## Calculated Fermi velocity and density of states near the Fermi level of crystals of space group P-3m1

This table collects rSCAN results for the Fermi velocity and density of states near the Fermi level of 8 crystals of space group P-3m1. I performed the calculations with VASP. The structures used here had been relaxed beforehand with PBEsol, a different method.

```
crystal,mean Fermi velocity (×10⁵ m/s),DOS within 0.2 eV of the Fermi level (states/eV per atom)
ZnCoTe2,4.20,0.716
WMoN2,7.62,0.420
CuPdSb2,8.10,0.373
NiCuSb2,7.88,0.342
CrAuTe2,5.58,0.338
CuPtSb2,8.21,0.320
CrCuTe2,4.57,0.282
CrAgTe2,4.32,0.266
```

At the upper end of the density of states near the Fermi level values lies ZnCoTe2 with 0.716 states/eV per atom. At the lower end lies CrAgTe2 with 0.266 states/eV per atom. In these data, knowing the Fermi velocity of a crystal says little about its density of states near the Fermi level.

Among the crystals, 3 contain chromium. Their mean density of states near the Fermi level is 0.295 states/eV per atom, compared with 0.434 states/eV per atom for the others. Down the group, the density of states near the Fermi level follows no single direction: CrCuTe2 0.282 states/eV per atom, CrAgTe2 0.266 states/eV per atom, CrAuTe2 0.338 states/eV per atom.